**A look at band gaps in crystals that contain gallium**

For 9 crystals that contain gallium, we calculated the band gaps with evGW0@PBEsol, using VASP 6.6.1, and gathered the results in the table. The crystal structures were relaxed beforehand with PBEsol, a different method from the one used for these values. The mean atomic mass is not a calculated result. It follows directly from each crystal's formula.

```
crystal	structure	band gap (eV)	mean atomic mass (u)
AlGaSbAs	R3m	0.9	73.3
AlGa2Au3O6	C2/m	1.2	71.1
Al3Ga3Sb2As3P	Cm	1.3	65.8
GaInP2	P3m1	1.5	61.6
Al3Ga3SbAs3P2	Cm	1.6	58.2
AlGaAsP	R3m	2.0	50.7
AlGa2Ag3O6	C2/m	2.3	48.8
GaAlP2	P3m1	2.3	39.7
Li3AlGa2O6	P-31m	7.1	23.6
```

A larger band gap mostly comes with a lower mean atomic mass.